Densities of states near the Fermi level across a set of crystals that contain iron

For this exercise we calculated the densities of states near the Fermi level of 14 crystals that contain iron with LDA (VWN), using FLEUR MaX-R8.1, and collected the results in the table. The crystal structures had been relaxed with PBEsol before these calculations. The column with the mean atomic mass comes straight from the formula, not from the calculations.

| crystal | mean atomic mass (u) | DOS within 0.2 eV of the Fermi level (states/eV per atom) |
|---|---|---|
| Fe3Si (Fm-3m) | 49 | 0.985 |
| Fe2Pt (CdI2 type) | 102 | 1.206 |
| MnFeCoNi (Pmmm) | 57 | 2.135 |
| FeNi6Pt (Fm-3m) | 75 | 1.170 |
| Fe3Sn (P6_3/mmc) | 72 | 0.737 |
| MnFe2Co (P3m1) | 56 | 1.315 |
| FeCoPd (P-3m1) | 74 | 0.975 |
| CaFe2As2 (I4/mmm) | 60 | 0.480 |
| Fe7W (Im-3m) | 72 | 0.663 |
| Fe2Co (Fmmm) | 57 | 0.960 |
| AlFe (CsCl type) | 41 | 1.089 |
| FePt (P4/mmm) | 125 | 0.686 |
| Fe2Ni3Pd3 (Pm) | 76 | 1.084 |
| FeNi2 (CdI2 type) | 58 | 0.999 |

Sorting the crystals by mean atomic mass does not bring any order into the density of states near the Fermi level. The 4 crystals that contain nickel have a mean density of states near the Fermi level of 1.347 states/eV per atom, the others one of 0.910 states/eV per atom.